Calculated maximum shift of a host atom and outward shift of the neighbours for point defects in crystals that contain phosphorus

Below you will find maximum shift of a host atom and outward shift of the neighbours of 13 point defects in crystals that contain phosphorus. The numbers come from PBEsol calculations run in VASP.

```
crystal     crystal structure                                                                                                defect  max. shift of a host atom (Å)  mean outward shift of neighbours (Å)
GaIn2As2P                P3m1                                                    In-on-As antisite (next to 4 In), cell of 24 atoms                          0.244                                  0.12
Al3AsP2                  P3m1  As-on-Al antisite (next to 1 As and 3 P), −1.2% biaxial strain in the (0001) plane, cell of 24 atoms                          0.124                                  0.11
Au2PbP2                  Cmcm                                                                   Au-on-Pb antisite, cell of 30 atoms                          0.230                                 -0.12
Ga4As3P                  Amm2                                             P-on-Ga antisite (next to 2 As and 2 P), cell of 32 atoms                          0.073                                  0.05
Ga6As5P                  P3m1                                                            As vacancy (site 3 of 5), cell of 35 atoms                          0.406                                 -0.33
GaInAsP                  P3m1                                                           In vacancy (next to 4 As), cell of 31 atoms                          0.454                                 -0.43
Ga5As4P                    Cm                                                            As vacancy (site 4 of 4), cell of 29 atoms                          0.495                                 -0.24
AlGa2InP4               I-42m                                                                   Ga-on-In antisite, cell of 32 atoms                          0.132                                 -0.13
Ga3PN2                   P3m1                                                             N vacancy (site 1 of 4), cell of 35 atoms                          0.954                                 -0.17
Ga5SbAs2P2                R3m                                                     Sb-on-As antisite (site 1 of 2), cell of 30 atoms                          0.184                                  0.13
Ga2SbP                  P-4m2                                   Sb vacancy, +1% biaxial strain in the (001) plane, cell of 31 atoms                          0.679                                 -0.48
Be2Si2As3P                 Pm                                                     Be-on-As antisite (site 1 of 3), cell of 32 atoms                          0.151                                  0.02
GaAlP2                    R3m                                                   P vacancy (next to 1 Al and 3 Ga), cell of 31 atoms                          0.348                                 -0.14
```

The largest maximum shift of a host atom in the table belongs to the N vacancy in Ga3PN2, at 0.954 Å, and the smallest to the P-on-Ga antisite in Ga4As3P, at 0.073 Å. Sorting by outward shift of the neighbours mostly sorts by maximum shift of a host atom in reverse: crystals with a larger outward shift of the neighbours generally show a smaller maximum shift of a host atom. The In-on-As antisite in GaIn2As2P goes against this: its outward shift of the neighbours is larger than that of the Ga-on-In antisite in AlGa2InP4 (0.12 Å against -0.13 Å), yet its maximum shift of a host atom is larger (0.244 Å against 0.132 Å). Taking the 10 crystals that contain gallium as one group, their mean maximum shift of a host atom is 0.397 Å, while the rest of the table averages 0.168 Å.